## Crystals that contain bromine: elastic constant C44 and volume per atom

This table collects elastic constant C44 and volume per atom for 13 crystals that contain bromine, each calculated with PBE+D3 in CP2K 2026.2.

```json
[
  {"crystal": "CuBr", "structure": "zinc blende", "C44 (GPa)": 17.5, "volume per atom (Å³)": 22.433},
  {"crystal": "AgBr", "structure": "rock salt", "C44 (GPa)": 6.1, "volume per atom (Å³)": 24.060},
  {"crystal": "LiBr", "structure": "zinc blende", "C44 (GPa)": 9.7, "volume per atom (Å³)": 24.167},
  {"crystal": "AgBr", "structure": "zinc blende", "C44 (GPa)": 1.7, "volume per atom (Å³)": 29.882},
  {"crystal": "ZnSnBr6", "structure": "R3", "C44 (GPa)": 6.1, "volume per atom (Å³)": 29.928},
  {"crystal": "CdHgBr4", "structure": "P-4m2", "C44 (GPa)": 2.5, "volume per atom (Å³)": 33.653},
  {"crystal": "Cs2CaZnBr6", "structure": "Fm-3m", "C44 (GPa)": 15.4, "volume per atom (Å³)": 34.039},
  {"crystal": "SnPbBr6", "structure": "R3", "C44 (GPa)": 7.3, "volume per atom (Å³)": 34.706},
  {"crystal": "Cs2InAgBr6", "structure": "Fm-3m", "C44 (GPa)": 11.9, "volume per atom (Å³)": 34.712},
  {"crystal": "Cs2AgSbBr6", "structure": "Fm-3m", "C44 (GPa)": 10.4, "volume per atom (Å³)": 36.271},
  {"crystal": "Rb2IBr", "structure": "P4/mmm", "C44 (GPa)": 4.5, "volume per atom (Å³)": 41.381},
  {"crystal": "Cs2IBr", "structure": "P4/mmm", "C44 (GPa)": 5.6, "volume per atom (Å³)": 47.319},
  {"crystal": "CsRbBr2", "structure": "R-3m", "C44 (GPa)": 8.3, "volume per atom (Å³)": 48.111}
]
```

Sorting the table by volume per atom leaves the elastic constant C44 without any clear pattern. At the top of the range in volume per atom stands CsRbBr2 with 48.111 Å³. At the bottom stands CuBr with 22.433 Å³.